## Calculated minimum direct gap, mean nearest-neighbour distance and density of crystals that contain arsenic

14 crystals that contain arsenic listed. Their minimum direct gap, mean nearest-neighbour distance and density were calculated with optB86b-vdW, run in VASP. Mean atomic mass was taken from the chemical formula. No calculation involved.

```
crystal      structure  minimum direct gap (eV)  mean nearest-neighbour distance (Å)  mean atomic mass (u)  density (g/cm³)
BAsO4              I-4                     4.68                                1.519                    25            3.620
BAs        zinc blende                     3.25                                2.082                    43            5.120
AlAs       zinc blende                     1.86                                2.472                    51            3.638
AlAs          wurtzite                     1.75                                2.470                    51            3.637
Al2AsP           P-4m2                     1.48                                2.409                    40            3.029
B3SbAs2           P3m1                     1.45                                2.105                    51            5.474
K4CdAsP            R3m                     0.82                                2.946                    54            2.431
Ge2As2O         Cmc2_1                     0.75                                2.092                    62            4.911
B3BiAs2           P3m1                     0.67                                2.114                    65            6.743
MgGeAs2          I-42d                     0.56                                2.509                    62            4.053
Ga3AlAs4          P3m1                     0.46                                2.469                    67            4.786
AlInAs2            R3m                     0.40                                2.515                    73            4.664
GaIn2AsP2         P3m1                     0.24                                2.483                    73            4.819
GaAs          wurtzite                     0.23                                2.468                    72            5.169
```

Largest value of minimum direct gap is for BAsO4 (4.68 eV). Smallest is for GaAs (0.23 eV). As mean atomic mass goes up, minimum direct gap mostly goes down. A few rows do not fit. AlAs (zinc blende) and Al2AsP go against this. Mean atomic mass: 51 u for AlAs (zinc blende), 40 u for Al2AsP. Minimum direct gap: 1.86 eV for AlAs (zinc blende), 1.48 eV for Al2AsP. So AlAs (zinc blende) has the higher mean atomic mass but the larger minimum direct gap. The 4 crystals that contain boron average 2.51 eV in minimum direct gap. The others average 0.85 eV.